## Comparing lattice parameter a and lattice parameter b among crystals of space group Pmmm that contain oxygen

Using the unnamed code with r2SCAN+rVV10, the lattice parameter a and lattice parameter b were calculated for 9 crystals of space group Pmmm that contain oxygen, and the results are gathered in the table. The mean atomic mass is not a calculated result but follows directly from the chemical formula.

| crystal | a (Å) | b (Å) | mean atomic mass (u) |
|---|---|---|---|
| SrHfTiPbO6 | 4.0383 | 5.6455 | 61.72 |
| SrCaHfSnO6 | 4.0732 | 5.7234 | 52.09 |
| SrHfSnPbO6 | 4.1030 | 5.7592 | 68.80 |
| BaSrHfSnO6 | 4.1223 | 5.7951 | 61.81 |
| SiGe3O8 | 2.8193 | 6.1264 | 31.16 |
| TiGe3O8 | 2.8791 | 6.2979 | 32.81 |
| ZrHfSi2O8 | 2.9627 | 6.4249 | 37.82 |
| ZrHfGe2O8 | 3.0616 | 6.5676 | 45.25 |
| ZrHfTi2O8 | 3.1078 | 6.6576 | 41.12 |

Looking down the table, the crystals with a larger lattice parameter a mostly show a higher mean atomic mass as well. Not every crystal follows this pattern. Compare SrCaHfSnO6 and SrHfTiPbO6, whose lattice parameter a values are 4.0732 Å and 4.0383 Å, respectively. Although the lattice parameter a of SrCaHfSnO6 is larger, its mean atomic mass (52.09 u) is lower than that of SrHfTiPbO6 (61.72 u). The largest lattice parameter a in the table belongs to BaSrHfSnO6 (4.1223 Å), and the smallest to SiGe3O8 (2.8193 Å).